All values in the table are calculated results: the maximum atomic spin moment and gap between filled and empty levels of 9 point defects in crystals that contain gallium, obtained with HSEsol in the unnamed plane-wave code. Before these calculations, the crystal structures had been relaxed with r2SCAN.

```
crystal,crystal structure,defect,max. spin moment of an atom (μB),gap between filled and empty levels (eV)
Sc2AlGaO6,R3,"Si-doped, cell of 40 atoms",0.08,0.115
AlGa3O6,R3,"Zn-doped, cell of 40 atoms",0.11,0.000
Ga3InAs4,P-43m,"As interstitial, cell of 33 atoms",0.14,0.278
Sc3GaO6,R-3,"Pb-doped, cell of 40 atoms",0.18,1.058
Sc2GaIn2N5,Cm,"N interstitial, cell of 31 atoms",0.20,1.590
InGaZnO4,R3m,"Hg-doped, cell of 28 atoms",0.28,0.952
Ga2TeS2,I4_1md,"As-doped, cell of 30 atoms",0.45,1.423
Al3GaO6,Cm,"Al vacancy (site 2 of 3), cell of 29 atoms",0.75,1.618
AlGaIn2As2P2,Fmm2,"Fe-doped, cell of 32 atoms",3.69,0.802
```

When we compare the maximum atomic spin moment with the gap between filled and empty levels, we see that a larger maximum atomic spin moment usually comes with a larger gap between filled and empty levels. One case that goes against this is Fe-doped AlGaIn2As2P2 compared with the N interstitial in Sc2GaIn2N5. With a maximum atomic spin moment of 3.69 μB against 0.20 μB, Fe-doped AlGaIn2As2P2 has the larger maximum atomic spin moment, but its gap between filled and empty levels of 0.802 eV is smaller than the 1.590 eV of the N interstitial in Sc2GaIn2N5. The Al vacancy in Al3GaO6 comes out with the largest gap between filled and empty levels in the table, 1.618 eV, while Zn-doped AlGa3O6 has the smallest, 0.000 eV.